## Crystals of space group C2/m: formation energy, minimum optical phonon frequency and mean nearest-neighbour distance

This table holds calculated formation energy, minimum optical phonon frequency and mean nearest-neighbour distance for 21 crystals of space group C2/m. The method is MACE-MPA-0, and the program is MACE 0.3.16.

| crystal | formation energy (eV/atom) | min. optical phonon at Γ (cm⁻¹) | mean nearest-neighbour distance (Å) |
|---|---|---|---|
| Al3Cu2AgO6 | -2.16 | 78.50 | 1.912 |
| Co6Ir | 0.04 | 101.86 | 2.484 |
| Mn3CoTe4 | -0.10 | 47.00 | 2.749 |
| Sc5InN6 | -1.59 | 120.77 | 2.237 |
| Mn5CdSe6 | -0.40 | 53.24 | 2.709 |
| CaZnO2 | -2.24 | -91.66 | 2.115 |
| NbW2Mo2 | -0.06 | 135.22 | 2.740 |
| Mg3ZnO4 | -2.49 | 141.62 | 2.127 |
| Sr4RhSbO8 | -2.32 | 73.93 | 2.148 |
| InAuS2 | -0.19 | -100.48 | 2.626 |
| Ge3Sb2Te3Se3 | -0.13 | -86.34 | 2.826 |
| Ca4CSI2 | -1.19 | 59.15 | 2.766 |
| NbW6 | -0.04 | 96.74 | 2.745 |
| NbRu4Mo | 0.13 | -72.70 | 2.607 |
| K2LaLuS4 | -1.89 | 75.53 | 2.867 |
| Zr2Ta5C7 | -0.75 | 98.55 | 2.235 |
| Li2ScAsS4 | -1.17 | -76.90 | 2.598 |
| Pt3Te2Se4 | -0.40 | 75.14 | 2.571 |
| LaNbPb2O6 | -2.37 | -58.32 | 2.165 |
| Sc3Ga2N5 | -1.16 | 88.32 | 2.178 |
| NaBiO2 | -1.41 | -68.95 | 2.198 |

Sorting by mean nearest-neighbour distance leaves the minimum optical phonon frequency without a clear pattern. The mean nearest-neighbour distance of NbRu4Mo (2.607 Å) is close to that of Pt3Te2Se4 (2.571 Å). Their minimum optical phonon frequencies, -72.70 cm⁻¹ and 75.14 cm⁻¹, are not. The highest minimum optical phonon frequency belongs to Mg3ZnO4 (141.62 cm⁻¹), the lowest to InAuS2 (-100.48 cm⁻¹). Imaginary frequencies are listed as negative values. Where one appears, the structure is not stable in this form.